Each row is one of 10 films with (010) faces that contain tungsten, and the columns give its mean nearest-neighbour distance and surface energy as calculated with SevenNet-0 using SevenNet 0.13.0.

| crystal | crystal structure | film | mean nearest-neighbour distance (Å) | surface energy (J/m²) |
|---|---|---|---|---|
| WP2(010) | Cmc2_1 | 11.1 Å | 2.276 | 0.69 |
| VW3Si8(010) | Immm | 7.9 Å | 2.556 | 1.16 |
| NbWSi4(010) | Cmmm | 12.1 Å | 2.596 | 1.23 |
| TaNbW2Mo2(010) | Amm2 | 4.5 Å | 2.614 | 2.56 |
| Ta2WMo(010) | Immm | 4.6 Å | 2.659 | 2.65 |
| NbW(010) | Cmmm | 4.5 Å | 2.650 | 2.98 |
| WMo(010) | Cmmm | 8.9 Å | 2.660 | 2.98 |
| TaW(010) | Cmmm | 6.9 Å | 2.716 | 3.06 |
| W5Mo(010) | Cmmm | 9.0 Å | 2.623 | 3.25 |
| VW(010) | Cmmm | 8.8 Å | 2.624 | 3.69 |

The mean nearest-neighbour distance ranges from 2.276 Å for WP2(010) up to 2.716 Å for TaW(010). As a rule, the higher the surface energy, the larger the mean nearest-neighbour distance, though not without exceptions.

One pair that goes against it is W5Mo(010) (surface energy 3.25 J/m², mean nearest-neighbour distance 2.623 Å) and Ta2WMo(010) (surface energy 2.65 J/m², mean nearest-neighbour distance 2.659 Å). W5Mo(010) has the higher surface energy, yet its mean nearest-neighbour distance is smaller. Take one more pair, VW(010) and WMo(010). The surface energy is 3.69 J/m² for VW(010) and 2.98 J/m² for WMo(010), so VW(010) has the higher surface energy. Still, the mean nearest-neighbour distance of VW(010) (2.624 Å) is smaller than that of WMo(010) (2.660 Å).